**Maximum atomic spin moments for a set of crystals that contain magnesium**

Below are the maximum atomic spin moments for 15 crystals that contain magnesium, calculated with PBEsol as implemented in FLEUR MaX-R8.1. The crystal structures were relaxed beforehand with PBE. The mean atomic mass does not depend on the calculations at all, as it is fixed by the formula.

| crystal | structure | mean atomic mass (u) | max. spin moment of an atom (μB) |
|---|---|---|---|
| MgCu3O4 | P-43m | 35 | 0.0 |
| MgCo3C | Pm-3m | 43 | 0.4 |
| MgV2O4 | Cmcm | 27 | 1.3 |
| MgNiO2 | R-3m | 29 | 1.6 |
| MgV2O4 | Imma | 27 | 1.7 |
| MgTiCl3 | Cmcm | 36 | 2.1 |
| PrMgCd2 | Heusler | 98 | 2.2 |
| PrMg3 | Fm-3m | 53 | 2.2 |
| Y4MgScFe2 | R-3m | 67 | 2.4 |
| MgMnO3 | cubic perovskite | 25 | 2.5 |
| MgMn2Al4Ni | Pmmm | 38 | 2.5 |
| MgCr4FeO8 | Imm2 | 30 | 3.3 |
| MgFeO2 | Pmmm | 28 | 3.4 |
| MgMn3Ni8Sn4 | Pm-3m | 71 | 3.5 |
| MgMnO2 | P3m1 | 28 | 4.2 |

There is no obvious connection between the maximum atomic spin moment and the mean atomic mass across these crystals. MgMnO2 has the largest maximum atomic spin moment in the table at 4.2 μB, while MgCu3O4 has the smallest at 0.0 μB. The mean maximum atomic spin moment is 3.2 μB over the 4 crystals that contain manganese and 1.9 μB over the others.